### Computed minimum direct gaps of selected crystals that contain selenium

This table holds calculated minimum direct gaps for 14 crystals that contain selenium. The calculations were done in CP2K 2026.2 at the PBE level. Structural relaxation was done beforehand, with PBEsol. One column, the mean atomic mass, comes from the formula rather than from the calculations.

| crystal | structure | mean atomic mass (u) | minimum direct gap (eV) |
|---|---|---|---|
| K2SeBr6 | Fm-3m | 70.73 | 1.950 |
| SrHfSe3 | P4mm | 100.60 | 1.066 |
| ZnAl2Se4 | spinel | 62.18 | 1.670 |
| ZrHfSe4 | Pc | 97.60 | 0.766 |
| Li2WSnSe6 | R3 | 79.03 | 0.191 |
| LiIn2AgSe4 | I-4 | 82.54 | 0.833 |
| LiIn2CuSe4 | I-4 | 77.00 | 0.464 |
| KFeSe2 | C2/c | 63.22 | 0.674 |
| Ta3NbSe10 | Pm | 101.82 | 0.756 |
| GaCuSeS | I2_12_12_1 | 61.08 | 0.370 |
| Pb2TeSe | Pmc2_1 | 155.24 | 0.398 |
| Pb5Te4Se | I4/mmm | 162.54 | 0.250 |
| Cd4HgSe4S | R3m | 99.82 | 0.150 |
| Rb2Pd3Se4 | Fddd | 89.56 | 0.981 |

For this set of crystals, the mean atomic mass and the minimum direct gap appear to vary independently of each other.